For 9 crystals that contain aluminium, the density and mean nearest-neighbour distance come from calculations with PET-MAD-S 1.6 in UPET. The table collects them. The calculations do not give the mean atomic mass. It is derived from the formula of each crystal. Some of these crystals exist only on paper. The calculations do not show whether all of them can be made.

```
crystal	structure	density (g/cm³)	mean nearest-neighbour distance (Å)	mean atomic mass (u)
Al2AsN	Cm	3.8	2.080	35.72
AlGaS3	Cm	3.4	2.292	38.58
Al8Sb3As3P2	P3m1	3.7	2.483	54.24
Al2Ga3InAs4P2	Pm	4.5	2.418	61.63
ZnAl2P2I2	C2	3.8	2.413	62.16
Al2Ga2Sb3As	Fmm2	4.8	2.554	79.20
Al2InSb2As	P3m1	4.7	2.631	81.20
Nb6AlGa	Pm-3	7.8	2.655	81.77
AlInBi2	P-4m2	6.6	2.808	139.94
```

AlInBi2 has the largest mean nearest-neighbour distance in the table, 2.808 Å. Al2AsN has the smallest, 2.080 Å. As a tendency, the mean nearest-neighbour distance is larger in crystals whose mean atomic mass is higher. Compare ZnAl2P2I2 with Al8Sb3As3P2. The mean atomic mass is 62.16 u for ZnAl2P2I2 and 54.24 u for Al8Sb3As3P2. The mean nearest-neighbour distance is 2.413 Å for ZnAl2P2I2 and 2.483 Å for Al8Sb3As3P2, so it is smaller for the crystal with the higher mean atomic mass.